Computed bulk modulus, Poisson's ratio and Young's modulus for selected crystals that contain iridium

The values in the table were not taken from experiment but calculated with PET-OMat-S in UPET 0.3.1: they gave the bulk modulus, Poisson's ratio and Young's modulus of 20 crystals that contain iridium.

<table>
<tr><th>crystal</th><th>bulk modulus (GPa)</th><th>Poisson's ratio</th><th>Young's modulus (GPa)</th></tr>
<tr><td>GaIrRe6 (P4/nmm)</td><td>270</td><td>0.35</td><td>250.02</td></tr>
<tr><td>AuIrTe2 (R-3m)</td><td>79</td><td>0.36</td><td>66.67</td></tr>
<tr><td>Ni2AuIr (Pmmm)</td><td>192</td><td>0.32</td><td>204.42</td></tr>
<tr><td>Ni3Ag4Ir (R3m)</td><td>145</td><td>0.35</td><td>132.62</td></tr>
<tr><td>CuPtIr (P3m1)</td><td>233</td><td>0.32</td><td>253.91</td></tr>
<tr><td>Fe2Ni2Ir5Si (P4/mmm)</td><td>212</td><td>0.28</td><td>279.42</td></tr>
<tr><td>CoIr (P4/mmm)</td><td>221</td><td>0.23</td><td>360.42</td></tr>
<tr><td>LaCdIr (P-62m)</td><td>89</td><td>0.35</td><td>78.66</td></tr>
<tr><td>Co2PtIr (C2/m)</td><td>183</td><td>0.24</td><td>287.05</td></tr>
<tr><td>PtIrSiGe (P4mm)</td><td>183</td><td>0.38</td><td>133.85</td></tr>
<tr><td>NiIrW2 (Pmmm)</td><td>282</td><td>0.32</td><td>303.07</td></tr>
<tr><td>NiIr7 (C2/m)</td><td>311</td><td>0.26</td><td>453.83</td></tr>
<tr><td>Ir3RuSi8 (C2/m)</td><td>182</td><td>0.38</td><td>127.42</td></tr>
<tr><td>IrMoSi (half-Heusler)</td><td>223</td><td>0.37</td><td>175.03</td></tr>
<tr><td>ScIr2 (cubic Laves)</td><td>210</td><td>0.30</td><td>250.79</td></tr>
<tr><td>CoIr2Ru3 (C2/m)</td><td>275</td><td>0.23</td><td>452.22</td></tr>
<tr><td>Pd4Ir4Si7Ge (Pm)</td><td>173</td><td>0.31</td><td>192.54</td></tr>
<tr><td>Al4Ir2Ru2Mo (P3m1)</td><td>158</td><td>0.42</td><td>79.62</td></tr>
<tr><td>CoIrW (Imma)</td><td>285</td><td>0.30</td><td>347.09</td></tr>
<tr><td>Nb6AlIr (Pm-3)</td><td>177</td><td>0.31</td><td>204.08</td></tr>
</table>

Crystals with a higher Young's modulus mostly had a lower Poisson's ratio, though the tendency was not strict. Comparing PtIrSiGe with LaCdIr gave a counterexample. The Young's modulus of PtIrSiGe, 133.85 GPa, was higher than that of LaCdIr, 78.66 GPa, whereas its Poisson's ratio, 0.38, was higher than the 0.35 found for LaCdIr. Whether all of these crystals can actually be made was not settled by the calculations, and some of them exist only on paper.